We calculate the band gaps of 10 crystals of space group Cmc2_1. We use LDA and run the calculations in GPAW. The table below shows the results. The mean atomic mass is not a calculated result. It follows from the formula alone.

| crystal | band gap (eV) | mean atomic mass (u) |
|---|---|---|
| CsHgSbSe3 | 0.835 | 115 |
| Li2SiO3 | 5.279 | 15 |
| AlB2P3 | 0.968 | 24 |
| K2Se3 | 0.642 | 63 |
| Ba2InSbSe5 | 0.654 | 101 |
| Ga3As2N | 0.734 | 62 |
| CsHgSbSe2S | 0.929 | 108 |
| Ba2YGaTe5 | 0.258 | 119 |
| Li2GeO3 | 3.685 | 22 |
| Al3As2N | 1.471 | 41 |

Li2SiO3 has the largest band gap in the table, at 5.279 eV. Ba2YGaTe5 has the smallest, at 0.258 eV. The table shows a trend. The mean atomic mass is usually lower in crystals whose band gap is larger. An exception is CsHgSbSe3 against K2Se3: CsHgSbSe3 has the larger band gap of the two (0.835 eV against 0.642 eV), yet its mean atomic mass of 115 u is higher than that of K2Se3 (63 u).

Calculations like these leave open whether each crystal can actually be made. A few may exist only on paper.